For 9 crystals that contain tin, the table reports the linear thermal expansion coefficient at 300 K, minimum optical phonon frequency and elastic constant C33, computed at the PBEsol level in VASP.

```
crystal     structure  linear thermal expansion at 300 K (×10⁻⁶/K)  min. optical phonon at Γ (cm⁻¹)  C33 (GPa)
ZnSnP2          I-42d                                          5.2                             80.2      110.7
BeSnSb2         I-42d                                          5.5                             54.2       80.9
Cu2ZnSnSe4      I-42m                                          7.4                             54.8       87.1
ZrSnSe4           I-4                                         17.2                             36.7       26.7
SnPb2Se3        P-3m1                                         19.6                             44.4       78.3
SnPb2S3         P-3m1                                         21.4                             47.9       86.5
Au2Sn          I4/mmm                                         21.6                             74.4      202.4
Cs2HgSnTe4      I-42m                                         27.9                             26.6       41.4
Rb2HgSnTe4      I-42m                                         28.6                             26.9       40.9
```

- Within the table, the minimum optical phonon frequency is highest for ZnSnP2, at 80.2 cm⁻¹, and lowest for Cs2HgSnTe4, at 26.6 cm⁻¹.
- Across the table, the elastic constant C33 mostly rises with the minimum optical phonon frequency, though not in every case.
- One case that departs from this is ZrSnSe4, whose minimum optical phonon frequency of 36.7 cm⁻¹ exceeds the 26.6 cm⁻¹ of Cs2HgSnTe4, while its elastic constant C33 of 26.7 GPa is lower than the 41.4 GPa of Cs2HgSnTe4.